# Computed density of states near the Fermi level, change in volume per atom and distance to the site's neighbours of point defects in crystals that contain carbon

For 10 point defects in crystals that contain carbon, the density of states near the Fermi level, change in volume per atom and distance to the site's neighbours were calculated with r2SCAN, using the unnamed plane-wave code, and are given in the following table.

| crystal | crystal structure | defect | DOS within 0.4 eV of the Fermi level (states/eV per atom) | change in volume (%) | mean distance to neighbours (Å) |
|---|---|---|---|---|---|
| Si4GeC3 | Amm2 | Sn-doped, cell of 32 atoms | 0.10 | 0.960 | 2.44 |
| Ge3C | C2/m | 16.7% Sb | 0.14 | 8.464 | 2.23 |
| MoSi5C6 | Cm | N-doped, cell of 36 atoms | 0.18 | -0.349 | 1.92 |
| NbSi6C7 | R3m | 16.7% P | 0.19 | -1.355 | 1.85 |
| ZrHf7CN7 | Cm | Cl-doped, cell of 32 atoms | 0.24 | 3.009 | 2.48 |
| HfTa4C5 | R-3m | 20% N | 0.27 | -0.484 | 2.28 |
| HfNbCN | R3m | 14.3% Zr | 0.31 | 0.260 | 2.29 |
| TaNbC2 | R-3m | V-doped, cell of 28 atoms | 0.32 | -1.014 | 2.21 |
| TaMoC2 | P-6m2 | 25% Nb | 0.48 | 0.097 | 2.27 |
| Sc2C | CdI2 type | 5.56% Ge | 0.76 | 2.096 | 2.55 |

Of all crystals listed, Ge3C with 16.7% Sb has the largest change in volume per atom (8.464 %) and NbSi6C7 with 16.7% P the smallest (-1.355 %). Crystals with a larger change in volume per atom tend to have a larger distance to the site's neighbours as well. An exception is Ge3C with 16.7% Sb compared with Sn-doped Si4GeC3. Although Ge3C with 16.7% Sb has the larger change in volume per atom, 8.464 % against 0.960 %, its distance to the site's neighbours of 2.23 Å is smaller than the 2.44 Å of Sn-doped Si4GeC3.